Crystals that contain tantalum: density of states near the Fermi level and density

For 15 crystals that contain tantalum, the density of states near the Fermi level and density shown below come from calculations with AM05, run in VASP 6.6.1.

| crystal | structure | DOS within 0.2 eV of the Fermi level (states/eV per atom) | density (g/cm³) |
|---|---|---|---|
| Ti2TaAl6 | C222 | 1.082 | 4.925 |
| TiTaGe2O6 | Fm-3m | 0.432 | 6.489 |
| Ba2ZrTaO6 | P4/mmm | 0.188 | 7.569 |
| TaAl2 | Cmmm | 0.460 | 8.239 |
| TiTaGe | I4/mmm | 0.551 | 10.029 |
| TaGaNi3Cu3 | Pmmm | 0.930 | 10.666 |
| TiTaMo | P3m1 | 1.123 | 11.068 |
| Ta2VCN2 | Amm2 | 0.208 | 11.514 |
| TaNbN2 | Pmm2 | 0.067 | 11.826 |
| TaMo3 | Cmmm | 0.464 | 12.331 |
| TaNbCoRu5 | Pmm2 | 1.100 | 12.617 |
| TaCo3 | Cu3Au type | 1.013 | 12.925 |
| TaC | P-62m | 0.571 | 13.523 |
| Ta2WCN2 | Pm | 0.148 | 14.599 |
| TaNb3W4 | Cmmm | 0.664 | 15.099 |

Knowing the density of states near the Fermi level of a crystal here says little about its density. Split the table in two. The 3 crystals that contain nitrogen average 0.141 states/eV per atom in density of states near the Fermi level, the remainder 0.715 states/eV per atom.